The table lists the density of states near the Fermi level, surface energy and work function of 7 films with (100) faces, calculated with PBEsol in GPAW.

```
crystal          crystal structure    film  DOS within 0.2 eV of the Fermi level (states/eV per atom)  surface energy (J/m²)  work function (eV)
BaAg2As2(100)               I4/mmm   9.0 Å                                                        0.2                  0.760               3.487
TiTaSi2Ge2(100)                 C2   4.3 Å                                                        0.5                  1.652               4.407
CoNiB2(100)                 P2_1/m  11.1 Å                                                        0.6                  2.896               5.180
PtRu3(100)                    Imm2   6.8 Å                                                        1.3                  3.270               4.899
LuC2(100)                   I4/mmm   5.3 Å                                                        0.3                  1.494               3.528
AlCuAg(100)                   I4mm   7.8 Å                                                        0.3                  1.500               4.184
TaWGe4(100)                   Cmmm   4.7 Å                                                        0.8                  1.786               4.535
```

Where the work function is larger, the surface energy is mostly higher too. CoNiB2(100) and PtRu3(100) are one exception. CoNiB2(100) has the larger work function of the two, 5.180 eV compared with 4.899 eV, while its surface energy, 2.896 J/m², is lower than that of PtRu3(100), 3.270 J/m². The work function ranges from 3.487 eV for BaAg2As2(100) to 5.180 eV for CoNiB2(100).